Survey of minimum direct gaps in crystals of three elements

For 12 crystals of three elements, the minimum direct gaps were calculated with optB88-vdW in CP2K 2026.2. The results follow. The crystal structures were relaxed beforehand with r2SCAN+D3(BJ). Unlike the other columns, the mean atomic mass requires no calculation, only the formula.

\begin{tabular}{lrrr}
\hline
crystal & structure & mean atomic mass (u) & minimum direct gap (eV) \\
\hline
MgSnO2 & P2\_1/m & 44 & 2.429 \\
W2Se3S & Pmc2\_1 & 106 & 1.300 \\
In2SeS & P6\_3mc & 85 & 0.569 \\
WAsBr & P6\_3mc & 113 & 0.983 \\
W2MoS6 & Cm & 73 & 1.462 \\
AlGa2N3 & P-3m1 & 35 & 1.835 \\
SrPbF4 & P4/nmm & 62 & 4.319 \\
MoSeS & P-6m2 & 69 & 0.745 \\
BaPbF4 & P4/nmm & 70 & 4.246 \\
In2TeSe & Cm & 109 & 0.235 \\
Mo2Se3S & Pmn2\_1 & 77 & 1.276 \\
Bi3SbTe6 & Pm & 151 & 0.391 \\
\hline
\end{tabular}

SrPbF4 shows the largest minimum direct gap of the set, 4.319 eV, and In2TeSe the smallest, 0.235 eV. Where the mean atomic mass is higher, the minimum direct gap is mostly smaller. Compare W2Se3S and MoSeS. The mean atomic mass is higher for W2Se3S (106 u) than for MoSeS (69 u), while the minimum direct gap is larger for W2Se3S (1.300 eV) than for MoSeS (0.745 eV).